Using VASP 6.6.1 at the r2SCAN level, we obtain the formation energy and band gap of 8 crystals that contain selenium, listed in the table.

| crystal | structure | formation energy (eV/atom) | band gap (eV) |
|---|---|---|---|
| Mg3Zn2HgSe2S4 | Cm | -1.123 | 1.79 |
| Cd3Se2S | C2/m | -0.661 | 0.27 |
| SnPb2Se3 | Immm | -0.587 | 0.20 |
| Cd5Te2Se3 | R-3m | -0.525 | 0.00 |
| Ge2PbSe3 | P-3m1 | -0.303 | 0.17 |
| GeSn2TeSe3 | P1 | -0.250 | 0.00 |
| Hg3Te2Se | Imm2 | -0.204 | 0.00 |
| Cd4Sb2Se | P-6m2 | -0.163 | 0.00 |

The table shows a tendency for the band gap to decrease as the formation energy increases. A case that does not fit is the comparison of Ge2PbSe3 (formation energy -0.303 eV/atom, band gap 0.17 eV) with Cd5Te2Se3 (formation energy -0.525 eV/atom, band gap 0.00 eV), where the higher formation energy is accompanied by a larger band gap.